### The mean nearest-neighbour distance, density of states near the Fermi level and density of crystals of space group P-62m

For 12 crystals of space group P-62m I calculated the mean nearest-neighbour distance, density of states near the Fermi level and density with r2SCAN+rVV10, using the unnamed code, and the following table sets out the results. The mean atomic mass in the table is not a result of the calculations. It follows directly from the formula.

```
crystal  mean nearest-neighbour distance (Å)  DOS within 0.2 eV of the Fermi level (states/eV per atom)  mean atomic mass (u)  density (g/cm³)
Pt2Si                                   2.41                                                      0.181                 139.4            16.06
NiRu2                                   2.57                                                      1.111                  86.9            11.55
NbPdSi                                  2.51                                                      0.808                  75.8             8.39
HfTiSi                                  2.64                                                      0.461                  84.8             8.29
TiRuGe                                  2.52                                                      0.558                  73.9             8.28
Ni2Si                                   2.32                                                      0.316                  48.5             7.57
Cu2Si                                   2.46                                                      0.207                  51.7             7.20
Ti5Ta                                   2.88                                                      1.341                  70.0             6.71
ScPdSi                                  2.60                                                      0.522                  59.8             6.13
TiCoSi                                  2.39                                                      0.642                  45.0             5.91
Ti5Nb                                   2.89                                                      1.353                  55.4             5.30
ZrTi5                                   2.90                                                      0.993                  55.1             5.03
```

Where the mean atomic mass is higher, the density is mostly higher as well. Not every pair fits. For ScPdSi and Ni2Si the mean atomic mass is 59.8 u and 48.5 u, the density 6.13 g/cm³ and 7.57 g/cm³, so ScPdSi has the lower density in spite of its higher mean atomic mass. I find ScPdSi less dense than Ni2Si even though its atoms are heavier. This follows entirely from the volume per atom, which is 16.216 Å³ for ScPdSi and 10.634 Å³ for Ni2Si. If we sort the table by density, ZrTi5 comes at one end with 5.03 g/cm³ and Pt2Si at the other with 16.06 g/cm³. The mean density is 6.59 g/cm³ for the 6 crystals that contain titanium and 9.48 g/cm³ for all others.